For 9 crystals of three elements, the density, volume per atom and formation energy were calculated with PBEsol using VASP 6.6.1, and the results are collected in the table below. The mean atomic mass is determined by the formula and does not depend on the calculations.

```
crystal	structure	density (g/cm³)	volume per atom (Å³)	mean atomic mass (u)	formation energy (eV/atom)
CuSbTe2	R-3m	7.44	24.59	110	-0.0227
Ge2Sb2Te5	P-1	6.34	29.88	114	-0.0617
Ni3Cu3Sn2	R3m	9.58	13.09	76	-0.0869
HfTa3C4	P-43m	11.27	14.17	96	-0.1391
Ni2SiGe3	Pn-3m	6.86	14.66	61	-0.2618
Al4Ni3Pt	R3	7.84	12.68	60	-0.7514
Y3Si2Br	P-3m1	4.50	24.76	67	-0.9710
BiPO4	Cmmm	7.28	11.56	51	-1.4075
Zr5HfN6	Pmmm	8.48	11.73	60	-1.9724
```

The formation energy ranges from −1.9724 eV/atom for Zr5HfN6 to −0.0227 eV/atom for CuSbTe2. If the crystals are compared in pairs, the one with the higher mean atomic mass usually also has the higher formation energy. Compare Ge2Sb2Te5 with CuSbTe2: Ge2Sb2Te5 has the higher mean atomic mass (114 u against 110 u) but the lower formation energy (−0.0617 eV/atom against −0.0227 eV/atom). A similar mean atomic mass does not imply a similar formation energy. For Ni2SiGe3 and Zr5HfN6 the mean atomic masses are 61 u and 60 u, whereas the formation energies are −0.2618 eV/atom and −1.9724 eV/atom.